Calculated volume per atom, density, band gap and formation energy of crystals that contain oxygen

Below are 20 crystals that contain oxygen with their volume per atom, density, band gap and formation energy. We computed them with r2SCAN, using the unnamed plane-wave code.

```
crystal                    volume per atom (Å³)  density (g/cm³)  band gap (eV)  formation energy (eV/atom)
Hf2TiO6 (P-3m1)                          10.269            8.999            2.2                      -3.478
CaTiO3 (Amm2)                            11.599            3.893            2.7                      -3.392
ZrSiO4 (F-43m)                           23.325            2.175            5.4                      -3.198
SrCaTi4Pb2O12 (I4/mmm)                   11.936            6.438            2.3                      -2.971
La2BiO2 (I4/mmm)                         23.678            7.277            0.0                      -2.929
La2TiRuO6 (P4/mmm)                       12.308            7.053            0.0                      -2.927
TaNbP2O10 (P4mm)                         12.001            4.900            3.7                      -2.741
Ba2TiRuO6 (Fm-3m)                        12.771            6.756            0.0                      -2.733
Y2ScCu3O6 (C2/m)                         14.405            4.893            2.7                      -2.589
Ba3TaPb2O9 (P4/mmm)                      15.670            8.134            0.0                      -2.405
SrSbO3 (cubic perovskite)                14.560            5.871            0.0                      -2.092
Ti2O (CdI2 type)                         12.107            5.108            0.0                      -1.991
SiCO4 (C222_1)                           10.054            2.865            7.4                      -1.951
Sr2NiTeO6 (Immm)                         14.415            5.271            1.6                      -1.922
CaCo2O4 (Pnma)                            9.294            5.665            1.3                      -1.917
K2Ge2Pb2O7 (P-3)                         17.648            5.427            3.5                      -1.765
K2Sn2O3 (R-3m)                           21.267            4.056            1.4                      -1.589
Zn3CdO4 (P4/mmm)                         10.687            7.236            0.5                      -1.395
Cu2GeO3 (Imm2)                           11.844            5.788            0.0                      -0.967
InAgO (C2/m)                             19.575            6.749            0.0                      -0.404
```

Crystals with a higher density mostly have a smaller band gap. Hf2TiO6 is an exception. Its density is higher than that of Ti2O (8.999 g/cm³ against 5.108 g/cm³), but its band gap is larger (2.2 eV against 0.0 eV).

Some of these crystals exist only on paper. The calculations do not show whether they can all be made.